Table of lattice parameter a and effective electron mass for crystals of space group Fm-3m

Here the calculated lattice parameter a and effective electron mass are shown for 9 crystals of space group Fm-3m. The values come from PBE calculations carried out in SIESTA.

| crystal | a (Å) | electron mass (mₑ) |
|---|---|---|
| Mg2ZrSnO6 | 8.167 | 0.25 |
| K2GeBr6 | 10.438 | 0.27 |
| ZrSnPb2O6 | 8.336 | 0.29 |
| Ca2HfGeO6 | 7.894 | 0.36 |
| Cs2NaYF6 | 9.134 | 0.45 |
| BaSrZr2O6 | 8.412 | 0.49 |
| Sr2ZrTiO6 | 8.110 | 0.59 |
| Ba2ZrTiO6 | 8.245 | 0.61 |
| CaMoPb2O6 | 8.351 | 0.71 |

There is no clear connection here between the lattice parameter a and the effective electron mass. A similar lattice parameter a does not mean a similar effective electron mass here. The lattice parameter a is 8.336 Å for ZrSnPb2O6 and 8.245 Å for Ba2ZrTiO6, while the effective electron mass is 0.29 mₑ and 0.61 mₑ. The largest effective electron mass in the table belongs to CaMoPb2O6 (0.71 mₑ), and the smallest to Mg2ZrSnO6 (0.25 mₑ). Not every crystal considered here is necessarily one that can be made, and calculations like these do not settle the question. Some exist only on paper.